Here are 10 crystals of space group Cmcm. We calculated their band gaps with LDA, using GPAW. The geometries here were relaxed with PBEsol first. These calculations used them as they were. Don't count the mean atomic mass as a result. It comes from the formula alone.

| crystal | band gap (eV) | mean atomic mass (u) |
|---|---|---|
| MgSO4 | 5.528 | 20.06 |
| ZrNi | 0.000 | 74.96 |
| Al6Re | 0.000 | 49.73 |
| YSc3InN5 | 0.329 | 40.86 |
| MgSeO4 | 2.919 | 27.88 |
| PbSbClO2 | 1.794 | 79.28 |
| CePt | 0.000 | 167.60 |
| KAg2I3 | 1.886 | 105.92 |
| MgTeO4 | 1.426 | 35.98 |
| InPO4 | 2.456 | 34.96 |

Take MgSO4 5.528 eV, MgSeO4 2.919 eV, MgTeO4 1.426 eV. One element swaps for the next one down the group. The band gap falls each time. Put the mean atomic mass next to the band gap. Mostly, when one goes up, the other goes down.

But look at KAg2I3 and Al6Re. KAg2I3 has the higher mean atomic mass, 105.92 u against 49.73 u. Yet its band gap is larger: 1.886 eV against 0.000 eV. Same thing with PbSbClO2 and YSc3InN5. Look at mean atomic mass first. PbSbClO2 is at 79.28 u and YSc3InN5 is at 40.86 u, so PbSbClO2 has the higher mean atomic mass. Now band gap. PbSbClO2 is at 1.794 eV and YSc3InN5 is at 0.329 eV. So the band gap of PbSbClO2 is larger. Split the table. The 5 crystals that contain oxygen have a mean band gap of 2.825 eV. The others have 0.443 eV.